Results for crystals that contain carbon: band gap and electronic permittivity

The following table summarises band gap and electronic permittivity for 9 crystals that contain carbon. The values were computed in the unnamed plane-wave code at the r2SCAN+D3(BJ) level. All calculations were performed on structures relaxed with r2SCAN. The column of mean atomic mass is derived from the chemical formula alone.

```
crystal        mean atomic mass (u)  band gap (eV)  electronic relative permittivity
LaCS (C2/m)                      61            2.0                             5.867
La4C4S3O (Cm)                    60            2.3                             5.326
SiC (R3m)                        20            2.4                             6.616
La2C2SO (Cm)                     58            2.5                             4.824
La4C4SO3 (Cm)                    57            2.9                             4.589
LaCO (C2/m)                      56            3.4                             4.339
LiC (Immm)                        9            3.8                             3.138
NaC (Immm)                       18            3.8                             2.523
NaLiC2 (Imm2)                    13            3.8                             2.711
```

A larger band gap mostly goes with a lower electronic permittivity. The tendency does not hold for SiC compared with LaCS. With band gap values of 2.4 eV and 2.0 eV, their electronic permittivities are 6.616 and 5.867, so the electronic permittivity of SiC is higher. Among the 4 crystals that contain sulfur, the electronic permittivity averages 5.152, against 3.865 among the others. The electronic permittivity is highest for SiC, with 6.616, and lowest for NaC, with 2.523.